**Maximum shift of a host atom and outward shift of the neighbours of silicon vacancies**

We report the maximum shift of a host atom and outward shift of the neighbours of 18 silicon vacancies, calculated at the PET-MAD-S 1.6 level with UPET.

| crystal | crystal structure | defect | max. shift of a host atom (Å) | mean outward shift of neighbours (Å) |
|---|---|---|---|---|
| FePtSi4 | R-3m | Si vacancy (3-fold site), cell of 23 atoms | 0.04 | 0.0 |
| NbWMoSi6 | Fmm2 | Si vacancy (next to 1 Mo, 3 Nb, 5 Si and 1 W), cell of 26 atoms | 0.07 | 0.0 |
| TaWMoSi6 | Fmm2 | Si vacancy (next to 1 Mo, 5 Si, 3 Ta and 1 W), cell of 26 atoms | 0.09 | 0.0 |
| WSi2 | P6_222 | Si vacancy, cell of 26 atoms | 0.15 | 0.0 |
| TiCoSi | P-62m | Si vacancy (next to 3 Co and 6 Ti), cell of 26 atoms | 0.21 | -0.1 |
| Si9Ge | Cm | Si vacancy (site 2 of 9), cell of 29 atoms | 0.24 | -0.2 |
| Si7Ge3 | Cm | Si vacancy (site 3 of 7), cell of 29 atoms | 0.27 | -0.2 |
| Ti3Pd3Pt2Si8 | Pm | Si vacancy (next to 3 Pd, 2 Pt, 5 Si and 3 Ti), cell of 31 atoms | 0.27 | 0.0 |
| Si3Ge2 | Imm2 | Si vacancy (site 5 of 6), cell of 29 atoms | 0.28 | -0.2 |
| Pt2Si | P-62m | Si vacancy (9-fold site), cell of 26 atoms | 0.29 | 0.0 |
| Si5Ge3 | Amm2 | Si vacancy (next to 4 Ge), cell of 31 atoms | 0.33 | -0.3 |
| SiGe2Sn | P-4m2 | Si vacancy, cell of 31 atoms | 0.37 | -0.3 |
| Si13Ge3 | Cm | Si vacancy (site 12 of 13), cell of 31 atoms | 0.38 | -0.2 |
| Si2GeC | Pmn2_1 | Si vacancy (4-fold site), cell of 31 atoms | 0.40 | 0.3 |
| SiGeC | Imm2 | Si vacancy (next to 2 Ge and 2 Si), cell of 29 atoms | 0.41 | -0.3 |
| SiSn | Imm2 | Si vacancy (site 1 of 3), cell of 29 atoms | 0.47 | -0.3 |
| SiGeS4 | I-4 | Si vacancy, cell of 29 atoms | 0.92 | -0.5 |
| Si4Ge5Sn | Cm | Si vacancy (site 2 of 4), cell of 29 atoms | 1.98 | -0.5 |

The Si vacancy in Si4Ge5Sn shows the largest maximum shift of a host atom in the table, at 1.98 Å, while the Si vacancy in FePtSi4 shows the smallest, at 0.04 Å. As a general tendency, the maximum shift of a host atom is smaller in crystals whose outward shift of the neighbours is larger. Compare the Si vacancy in Si2GeC and the Si vacancy in Si9Ge: the outward shift of the neighbours is larger for the Si vacancy in Si2GeC (0.3 Å against -0.2 Å), while the maximum shift of a host atom of the Si vacancy in Si2GeC is larger (0.40 Å against 0.24 Å). For the 3 crystals that contain tin, the maximum shift of a host atom averages 0.94 Å. The other crystals average 0.29 Å.